### Crystals that contain magnesium: calculated minimum direct gaps

The table below lists the minimum direct gaps of 12 crystals that contain magnesium, calculated at the DD-RSH-CAM level with VASP. Prior to these calculations, all structures were relaxed with r2SCAN. The mean atomic mass given in the table follows from the composition alone and does not depend on the calculations.

| crystal | structure | mean atomic mass (u) | minimum direct gap (eV) |
|---|---|---|---|
| MgPbAsP | I2_12_12_1 | 84 | 0.64 |
| MgGeAsP | I2_12_12_1 | 51 | 1.99 |
| BaMg2Sb2 | P-3m1 | 86 | 1.99 |
| MgSiAsP | I2_12_12_1 | 40 | 2.01 |
| BaMg2As2 | P-3m1 | 67 | 2.14 |
| BaMg2P2 | P-3m1 | 50 | 2.55 |
| MgZn3SeS3 | P3m1 | 49 | 3.54 |
| MgZnSe2 | R3m | 62 | 3.60 |
| Mg3ZnSe4 | P-43m | 57 | 3.94 |
| MgZnO2 | R3m | 30 | 5.21 |
| Ca2MgO3 | P-3m1 | 25 | 7.59 |
| MgGeO3 | R-3 | 29 | 7.97 |

The minimum direct gap tends to decrease as the mean atomic mass increases, so that crystals whose mean atomic mass is higher mostly show a smaller minimum direct gap. For MgZnSe2 and MgSiAsP the tendency does not hold. With 62 u, the mean atomic mass of MgZnSe2 is higher than the 40 u of MgSiAsP, yet its minimum direct gap, 3.60 eV, is larger than 2.01 eV. A further exception concerns BaMg2As2 and MgGeAsP: although BaMg2As2 has the higher mean atomic mass (67 u against 51 u), its minimum direct gap of 2.14 eV is larger than the 1.99 eV found for MgGeAsP. Of all entries, MgGeO3 shows the largest minimum direct gap, 7.97 eV, and MgPbAsP the smallest, 0.64 eV.